Formation energy, density of states near the Fermi level and density for a set of crystals of three elements

Below are the calculated formation energy, density of states near the Fermi level and density of 8 crystals of three elements. All values were obtained with PBE in CP2K.

```
crystal   structure  formation energy (eV/atom)  DOS within 0.2 eV of the Fermi level (states/eV per atom)  density (g/cm³)
LaPtSi       I4_1md                       -1.11                                                        0.7              8.9
MnAl3O6          R3                       -2.62                                                        0.4              4.2
AlGaBi2      P4/mmm                        0.19                                                        0.6              8.1
Si3GeC2       I-4m2                        0.19                                                        0.2              3.7
CoNi3Ge4         R3                       -0.10                                                        0.6              8.2
AuPdSn8        C222                       -0.13                                                        0.4              7.9
ZrSnSe4       P-4m2                       -0.63                                                        0.2              5.6
Ti2ZnN2        P4mm                       -0.87                                                        0.5              4.1
```

The formation energy and the density of states near the Fermi level show no clear relation in this table.

Volumes calculated with PBE are typically a little larger than measured ones, so the densities are somewhat low.